Computed values of minimum direct gap and effective electron mass for crystals that contain carbon

The minimum direct gap and effective electron mass of 9 crystals that contain carbon were obtained from r2SCAN calculations run in VASP, and the results are tabulated here. Before these calculations, all structures had been relaxed with PBEsol.

```
crystal,structure,minimum direct gap (eV),electron mass (mₑ)
SiGe2CN4O2,P1,4.471,0.548
Na2SiSnCO7,P2_1/m,3.904,0.594
Ge3C5,P-43m,1.908,0.321
Sc2CF2,P-3m1,1.707,0.648
VAlC2,R3m,1.623,0.639
TiSiC2,P6_3mc,1.473,0.665
Si5PbC6,P3m1,1.201,0.417
TiSiC2,P-4m2,0.829,0.513
Sb6C5O5,Cm,0.457,0.385
```

The calculated minimum direct gap was largest for SiGe2CN4O2 (4.471 eV) and smallest for Sb6C5O5 (0.457 eV). In this set of crystals, the effective electron mass gave no clear indication of the minimum direct gap. Splitting the table into the 3 crystals that contain oxygen and the rest gave mean minimum direct gaps of 2.944 eV and 1.457 eV.